**Maximum atomic spin moment, density of states near the Fermi level and degree of spin polarisation near the Fermi level for crystals of space group R-3m**

This table gives the maximum atomic spin moment, density of states near the Fermi level and degree of spin polarisation near the Fermi level of 10 crystals of space group R-3m. The values come from LDA calculations run in SIESTA. The structures used here come from an earlier relaxation with PBE. Unlike the other columns, the mean atomic mass is fixed by the formula.

```
crystal    max. spin moment of an atom (μB)  DOS within 0.2 eV of the Fermi level (states/eV per atom)  mean atomic mass (u)  degree of spin polarisation (%)
CoMo                                  0.218                                                      1.262                 77.44                                0
Ni3Ru                                 0.467                                                      1.759                 69.29                               32
NiPt                                  0.759                                                      1.643                126.89                               65
NiPd                                  0.789                                                      1.756                 82.56                               77
CoAg                                  1.722                                                      1.276                 83.40                               76
V2GaAg4Si                             2.326                                                      0.988                 78.90                               68
Fe4Co3                                2.438                                                      1.367                 57.17                               34
FeNi                                  2.441                                                      0.930                 57.27                               54
FePd                                  2.953                                                      0.962                 81.13                               70
Mn3Fe2O5                              4.282                                                      0.705                 35.65                                5
```

Among these crystals, the maximum atomic spin moment is largest for Mn3Fe2O5 (4.282 μB). It is smallest for CoMo (0.218 μB). As a rule, a higher density of states near the Fermi level comes with a smaller maximum atomic spin moment. The trend is clear but not strict. NiPd and CoMo form an exception. The density of states near the Fermi level of NiPd is 1.756 states/eV per atom, against 1.262 states/eV per atom for CoMo. The maximum atomic spin moment of NiPd is 0.789 μB, which is larger than the 0.218 μB of CoMo. Split the table by whether the crystals contain iron. The 4 that do have a mean maximum atomic spin moment of 3.029 μB. The others average 1.047 μB.